Calculated electron affinity, band gap and ionisation energy for films with (111) faces that contain silicon

For 6 films with (111) faces that contain silicon, the electron affinity, band gap and ionisation energy were computed at the HSE06@PBE level in GPAW and are listed here. Structure relaxation had been done in advance, with PBEsol.

```
crystal     crystal structure                               film  electron affinity (eV)  band gap (eV)  ionisation energy (eV)
Si4F(111)                   –   13 Å, H-capped, F at the surface                   5.446          1.466                     6.9
Si4Cl(111)                  –  13 Å, H-capped, Cl at the surface                   4.547          1.496                     6.0
Si4Br(111)                  –  13 Å, H-capped, Br at the surface                   4.197          1.472                     5.7
Si4H(111)                   –   13 Å, H-capped, H at the surface                   3.496          1.600                     5.1
Si(111)               diamond                    6.3 Å, H-capped                   3.196          2.077                     5.3
Mg2Si(111)       antifluorite                             18.3 Å                   2.674          0.829                     3.5
```

As a tendency, a higher ionisation energy went with a larger electron affinity in this table. An exception to this was found in Si(111) compared with Si4H(111): 5.3 eV against 5.1 eV for the ionisation energy, which is higher for Si(111), but 3.196 eV against 3.496 eV for the electron affinity, which is smaller for Si(111). Of the crystals in the table, Si4F(111) had the largest electron affinity (5.446 eV) and Mg2Si(111) the smallest electron affinity (2.674 eV).